# Calculated mean nearest-neighbour distance, Young's modulus, bulk modulus and formation energy for crystals of space group P-3m1 that contain oxygen

Each row of the table is one of 19 crystals of space group P-3m1 that contain oxygen, and the columns give the mean nearest-neighbour distance, Young's modulus, bulk modulus and formation energy. These numbers were not measured but calculated, with MACE-MPA-0 in MACE.

```
crystal      mean nearest-neighbour distance (Å)  Young's modulus (GPa)  bulk modulus (GPa)  formation energy (eV/atom)
ScGaCu2O4                                   1.92                 122.33              130.70                       -1.97
CdCu2GeO4                                   1.91                  73.66               99.25                       -0.91
Sr3Ti2SnO9                                  2.14                 239.88              161.17                       -2.98
LaLuSc2O6                                   2.12                 160.67              143.90                       -3.66
Al3Ga4InO12                                 1.97                 199.20              184.89                       -2.27
Ba3Zr2HfO9                                  2.29                 223.67              152.58                       -3.43
Na3TaNb2O9                                  2.16                 248.16              180.03                       -2.64
Y2CuAgO4                                    2.04                  86.59              105.03                       -2.46
MgCu2SiO4                                   1.86                 138.22              136.53                       -1.52
ScInO3                                      2.15                  79.26              125.72                       -2.56
Ba2Li2Mg2O5                                 2.28                  86.25               85.97                       -2.26
ScAl2InO6                                   1.94                 242.94              186.83                       -2.91
LuInCu2O4                                   1.95                  96.59              117.33                       -1.94
HfCu2GeO4                                   1.92                  87.83              130.14                       -1.62
LaYSc2O6                                    2.13                 161.71              141.62                       -3.65
ZrTi2Pb3O9                                  2.11                 162.69              122.91                       -2.48
AlGaIn2O4                                   2.08                 166.67              131.40                       -1.86
Al3GaCu4O8                                  1.89                 180.29              159.00                       -2.01
LuScIn2O6                                   2.14                 150.06              153.61                       -2.65
```

In this table, a higher Young's modulus mostly comes with a higher bulk modulus. We should read this as a tendency, since not every pair of crystals follows it. We can see an exception when we compare ZrTi2Pb3O9 with MgCu2SiO4. ZrTi2Pb3O9 has the higher Young's modulus (162.69 GPa against 138.22 GPa), and yet its bulk modulus of 122.91 GPa is lower than the 136.53 GPa of MgCu2SiO4. A second exception appears when we compare AlGaIn2O4 with LuScIn2O6. The Young's modulus of AlGaIn2O4 is 166.67 GPa, against 150.06 GPa for LuScIn2O6, yet its bulk modulus of 131.40 GPa is lower than the 153.61 GPa of LuScIn2O6. For Ba2Li2Mg2O5 the Young's modulus is 86.25 GPa, and for HfCu2GeO4 it is 87.83 GPa, which is very close. The bulk modulus of the two is not close at all: 85.97 GPa compared with 130.14 GPa. It helps to compare groups. Among the 4 crystals that contain aluminium, the bulk modulus averages 165.53 GPa, whereas the remaining crystals average 132.43 GPa.

Calculations of this kind do not tell us whether all of these crystals can actually be made. Some of them exist only on paper.